# Table of band gap, effective hole mass and effective electron mass: crystals that contain boron

Below are band gap, effective hole mass and effective electron mass of 10 crystals that contain boron, all computed with PBE in PySCF. The structures used here were relaxed with PBEsol in advance.

```
crystal	structure	band gap (eV)	hole mass (mₑ)	electron mass (mₑ)
BN	wurtzite	5.276	0.7	0.41
BN	zinc blende	4.540	0.5	0.38
AlB3N4	P-43m	3.631	0.7	0.40
InB3N4	P-43m	3.472	1.0	0.87
ScB3N4	P-43m	2.908	1.6	0.50
InBN2	P3m1	0.890	0.4	0.19
B2SbAs	R3m	0.714	0.2	0.30
AlBSbP	P3m1	0.707	0.3	0.26
AlIn3B2Sb3P3	P31m	0.641	0.2	0.18
Al2In3BSb3P3	P31m	0.394	0.2	0.10
```

Averaged over the 4 crystals that contain antimony, the effective hole mass is 0.2 mₑ. Over the remaining crystals it is 0.8 mₑ. As effective hole mass rises, effective electron mass mostly rises too. Compare InBN2 with B2SbAs. With 0.4 mₑ, InBN2 has the larger effective hole mass (against 0.2 mₑ), yet its effective electron mass of 0.19 mₑ is smaller than the 0.30 mₑ of B2SbAs.